Basal-plane Drude plasma energy, c-axis product of resistivity and mean free path and density of states near the Fermi level computed for crystals of space group I4/mmm

We calculate the basal-plane Drude plasma energy, c-axis product of resistivity and mean free path and density of states near the Fermi level of 8 crystals of space group I4/mmm with PBE in GPAW 26.7.0, and the following table reports the results.

| crystal | basal-plane Drude plasma energy (eV) | c-axis product of resistivity and mean free path (×10⁻¹⁶ Ω m²) | DOS within 0.2 eV of the Fermi level (states/eV per atom) |
|---|---|---|---|
| Re2W | 8.929 | 5.3 | 0.865 |
| Sc2BC2 | 2.913 | 10.3 | 0.378 |
| LaAl4 | 4.881 | 10.4 | 0.505 |
| TiGa3 | 4.699 | 15.7 | 0.377 |
| NbPd3 | 4.740 | 19.2 | 0.493 |
| CaGa4 | 5.427 | 42.8 | 0.233 |
| MoSi2 | 2.147 | 45.2 | 0.088 |
| NaGa4 | 6.259 | 46.7 | 0.249 |

For the density of states near the Fermi level, Re2W marks the upper end of the table at 0.865 states/eV per atom, and MoSi2 marks the lower end at 0.088 states/eV per atom. As a rule, though not without exception, the crystals with the larger c-axis product of resistivity and mean free path show the lower density of states near the Fermi level. LaAl4 and Sc2BC2 depart from the trend. With a c-axis product of resistivity and mean free path of 10.4 ×10⁻¹⁶ Ω m², LaAl4 exceeds Sc2BC2 (10.3 ×10⁻¹⁶ Ω m²), yet the density of states near the Fermi level of LaAl4, 0.505 states/eV per atom, is higher than that of Sc2BC2, 0.378 states/eV per atom.